Data set of crystals that contain sodium: electronic permittivity and Poisson's ratio

For 8 crystals that contain sodium we calculated the electronic permittivity and Poisson's ratio with PBEsol, using VASP, and collected the results in the table below.

```
crystal    structure  electronic relative permittivity  Poisson's ratio
Na2TaNbO6         R3                              5.41            0.291
Na4ZnCdS4       I222                              4.49            0.326
Na8S3O         Pm-3m                              3.58            0.271
Cs2NaYBr6      Fm-3m                              3.18            0.276
Na3P2NO6        Imm2                              2.87            0.314
NaLi2F3         Immm                              2.00            0.251
RbNa3F4        Pm-3m                              1.98            0.265
Na3LiF4        Pm-3m                              1.92            0.232
```

The electronic permittivity ranges from 1.92 for Na3LiF4 to 5.41 for Na2TaNbO6. Across the table, a higher electronic permittivity tends to go with a higher Poisson's ratio.

Compare Na8S3O with Na3P2NO6. Although Na8S3O has the higher electronic permittivity (3.58, against 2.87), its Poisson's ratio of 0.271 is lower than the 0.314 of Na3P2NO6. If you separate the 3 crystals that contain fluorine from the others, their mean electronic permittivity is 1.97, against 3.91 for the remainder.